Crystals of space group R3m: calculated volume per atom and formation energy

Calculated values of volume per atom and formation energy are given below for 10 crystals of space group R3m. All were obtained with PET-OMAD-S in UPET 0.3.1.

```
crystal	volume per atom (Å³)	formation energy (eV/atom)
Zr2Hf2Ti3N7	10.61	-1.927
Ge4SnPb4C	28.28	0.557
Ga2In5Sb7	32.86	-0.074
ZnAl3C3	11.67	0.198
ZrTiCN	10.93	-1.453
Hf3C2	14.70	-0.817
Ti2Mo2CN3	9.70	-1.005
Al3Ga2SbAs4	24.02	-0.298
Mg2ZnCd4Se7	26.73	-0.755
HfGe2N4	11.16	-0.538
```

Of the crystals listed, Ga2In5Sb7 has the largest volume per atom, at 32.86 Å³, and Ti2Mo2CN3 the smallest, at 9.70 Å³. Crystals with a higher formation energy tend to have a larger volume per atom as well, though not without exceptions. The tendency does not hold for ZnAl3C3 compared with Mg2ZnCd4Se7. With formation energy values of 0.198 eV/atom and -0.755 eV/atom, their volumes per atom are 11.67 Å³ and 26.73 Å³, so the volume per atom of ZnAl3C3 is smaller. Among the 4 crystals that contain nitrogen, the volume per atom averages 10.60 Å³, against 23.04 Å³ among the others.